This table covers 8 crystals that contain cobalt. Their density of states near the Fermi level, Fermi velocity and maximum atomic spin moment were calculated with WC using FLEUR MaX-R8.1. Relaxed structures served as input, obtained beforehand with PBEsol.

```
crystal   structure  DOS within 0.2 eV of the Fermi level (states/eV per atom)  mean Fermi velocity (×10⁵ m/s)  max. spin moment of an atom (μB)
Co2AuSn      P4/mmm                                                       0.76                             2.1                             0.652
CoCuAgBi       P3m1                                                       0.81                             2.5                             0.959
CoCuRu2        Pmm2                                                       1.20                             2.5                             1.289
ZnCo        WC type                                                       1.14                             2.6                             1.319
Co3Cu         P-6m2                                                       0.98                             2.8                             1.611
CoNi           R-3m                                                       1.07                             3.5                             1.657
Fe2CoGe       F-43m                                                       0.45                             3.9                             2.628
CoAg           P3m1                                                       0.57                             4.7                             1.728
```

The Fermi velocity and the maximum atomic spin moment mostly rise together in this table. CoAg runs against this tendency: its Fermi velocity of 4.7 ×10⁵ m/s is higher than that of Fe2CoGe (3.9 ×10⁵ m/s), yet its maximum atomic spin moment, 1.728 μB, is smaller than the 2.628 μB of Fe2CoGe. The maximum atomic spin moment ranges from 0.652 μB for Co2AuSn to 2.628 μB for Fe2CoGe.